Calculated values of the change in volume per atom and distance to the site's neighbours are presented for 9 point defects in crystals that contain magnesium. The calculations were carried out with UPET at the PET-OMat-S level.

```
crystal    crystal structure                      defect  change in volume (%)  mean distance to neighbours (Å)
LaMgNi4                F-43m  Zn-doped, cell of 24 atoms                -0.679                            2.966
Mg2Au3                 P-3m1                    16.7% Pb                 2.901                            3.158
MgZnTe2                  R3m  Al-doped, cell of 32 atoms                 0.830                            2.710
Mg5ZnSe6                Cmmm                    16.7% Br                 3.883                            2.851
MgZn3O4                 P3m1  Mn-doped, cell of 32 atoms                 0.800                            2.073
Mg                       hcp                    6.25% Ag                -2.962                            3.101
Mg2ZnCdO4               P3m1                      25% Cl                19.331                            2.646
YMg2                P6_3/mmc                    8.33% Sr                 1.428                            3.657
MgZnAl4O8                 Cm  In-doped, cell of 28 atoms                 3.472                            2.196
```

- Values of the change in volume per atom range from -2.962 % for Mg with 6.25% Ag to 19.331 % for Mg2ZnCdO4 with 25% Cl.
- The distance to the site's neighbours and the change in volume per atom do not appear to be related in any systematic way here.
- The 3 crystals that contain oxygen have a mean change in volume per atom of 7.868 %, compared with 0.900 % for the remainder.